# Comparing band gaps across crystals that contain tantalum

For 9 crystals that contain tantalum, the band gaps were calculated with PBE. The calculations were done in CP2K. The table shows the results. The crystal structures had been relaxed with r2SCAN+rVV10 before these calculations. Unlike the other values, the mean atomic mass is not a result of the calculations. It is taken from the formula.

```
crystal           mean atomic mass (u)  band gap (eV)
TaPtTe4 (P2/m)                     148          0.000
TaSnTe4 (P2/m)                     135          0.000
TaMoTe4 (P2/m)                     131          0.000
ZrTaTe4 (P2/m)                     130          0.000
TaPb2BiO6 (Pmm2)                    90          1.264
TaSn2BiO6 (Pmm2)                    72          1.557
Sr2TaBiO6 (Pmm2)                    66          1.670
HfTa2GeO8 (Pmm2)                    62          0.791
Ca2TaBiO6 (Pmm2)                    57          1.432
```

The mean atomic mass and the band gap seem to move in opposite directions. There may be exceptions to this. The trend does not hold for TaSn2BiO6 and HfTa2GeO8. TaSn2BiO6 has a mean atomic mass of 72 u, while HfTa2GeO8 has 62 u. However, TaSn2BiO6 has a band gap of 1.557 eV, which is larger than the 0.791 eV of HfTa2GeO8. Of the crystals in the table, 4 contain tellurium. Their mean band gap is 0.000 eV. The mean band gap of all others is 1.343 eV.